### Computed lattice parameter a and minimum optical phonon frequency across crystals of space group I4/mmm

This entry collects 8 crystals of space group I4/mmm. For each one, the lattice parameter a and minimum optical phonon frequency were calculated with PBE+D3(BJ), and the runs were done in the unnamed plane-wave code.

```
crystal        a (Å)  min. optical phonon at Γ (cm⁻¹)
BaSe2          4.392                               47
Zr2CS2         4.385                               71
PbF4           4.354                              110
Hf2CS2         4.336                               50
SnF4           4.139                              132
Ti2CS2         4.048                              146
GeF4           3.834                              116
Sr2CaCu2As2O8  3.714                             −330
```

The highest minimum optical phonon frequency in the table belongs to Ti2CS2, at 146 cm⁻¹. At the other end, Sr2CaCu2As2O8 has the lowest minimum optical phonon frequency, at −330 cm⁻¹. Within this table, the lattice parameter a and the minimum optical phonon frequency look unrelated. Along the series Ti2CS2 146 cm⁻¹, Zr2CS2 71 cm⁻¹, Hf2CS2 50 cm⁻¹, only one element changes, moving down a group of the periodic table, and the minimum optical phonon frequency falls at every step.

A word on the phonon frequencies listed here: any negative number marks an imaginary frequency, which tells us the structure is unstable in this form.